Table of maximum shift of a host atom and defect formation energy for point defects in crystals that contain nitrogen

For 11 point defects in crystals that contain nitrogen, the maximum shift of a host atom and defect formation energy were calculated with SevenNet-0 in SevenNet and collected in the table below.

```
crystal,crystal structure,defect,max. shift of a host atom (Å),defect formation energy (eV)
Si3Ge3N8,R-3m,"Si vacancy (6-fold site), cell of 27 atoms",0.112,10.3
Ge2SiN4,Pm,"Ge vacancy (site 1 of 4), cell of 41 atoms",0.176,8.5
Si5GeN8,I-4,"Si-on-N antisite (next to 3 Si), cell of 28 atoms",0.313,6.7
H4NF,P6_3mc,"F vacancy, cell of 35 atoms",0.260,4.4
ZnGa6SiN8,P-42m,"N vacancy (next to 3 Ga and 1 Si), cell of 31 atoms",0.230,4.3
Ca2NF,R-3m,"N vacancy, cell of 27 atoms",0.189,2.9
Ti3CN2,P-3m1,"H interstitial, cell of 49 atoms",0.141,1.5
MgSiN2,P3m1,"Si-on-Mg antisite, cell of 36 atoms",0.288,-0.1
ScN,rock salt,"F interstitial, cell of 33 atoms",0.241,-0.4
ZrVN2,P-3m1,"Zr vacancy, −4.5% biaxial strain in the (0001) plane, cell of 35 atoms",0.124,-0.4
ZrNbCN,P4/mmm,"N-on-C antisite, cell of 32 atoms",0.116,-1.3
```

The Si-on-N antisite in Si5GeN8 came out with the largest maximum shift of a host atom (0.313 Å), while the Si vacancy in Si3Ge3N8 had the smallest (0.112 Å). The maximum shift of a host atom and the defect formation energy showed no clear relation in this table. Only neutral defects were considered, and each energy assumes that atoms were exchanged with the pure elements.